**Results for crystals that contain oxygen: electronic permittivity and band gap**

This table gives the electronic permittivity and band gap of 14 crystals that contain oxygen. The values are results of calculations with r2SCAN+D3(BJ) in the unnamed plane-wave code. Before these calculations, all structures were relaxed with r2SCAN. The mean atomic mass depends only on the formula. It is therefore not an outcome of the calculations.

```
crystal,structure,electronic relative permittivity,mean atomic mass (u),band gap (eV)
Si2N2O,Cmc2_1,3.19,20,5.61
SiGeN2O,P2_1,3.48,29,4.47
Al3InO6,R-3,3.25,29,4.56
ScAl2InO6,Cm,3.71,31,4.01
Na3Y2ScO6,C2/m,3.43,32,4.91
YScO3,Cm,4.05,36,4.37
ZnGeO3,R3c,4.29,37,2.46
ZrO2,P2_1/c,4.85,41,4.16
SnO2,rutile,4.11,50,1.78
Y2ScAg3O6,C2/m,4.86,54,2.74
ZrHfO4,Pc,4.70,56,4.34
HfZnO3,R-3,4.33,58,4.61
HfCdO3,R-3,4.29,68,3.58
TaNbBi2O8,P2,6.01,68,2.71
```

Of all entries, TaNbBi2O8 has the highest electronic permittivity (6.01). At the other end stands Si2N2O, with 3.19. On the whole, the mean atomic mass is higher where the electronic permittivity is higher. This is a tendency, not a law. Not every pair follows this. ZrO2 has an electronic permittivity of 4.85, and HfCdO3 one of 4.29. The mean atomic mass of ZrO2 is lower, however, at 41 u compared with 68 u. Take ZnGeO3, with an electronic permittivity of 4.29, and HfZnO3, with 4.33. The two are close. The mean atomic mass, at 37 u and 58 u, is not.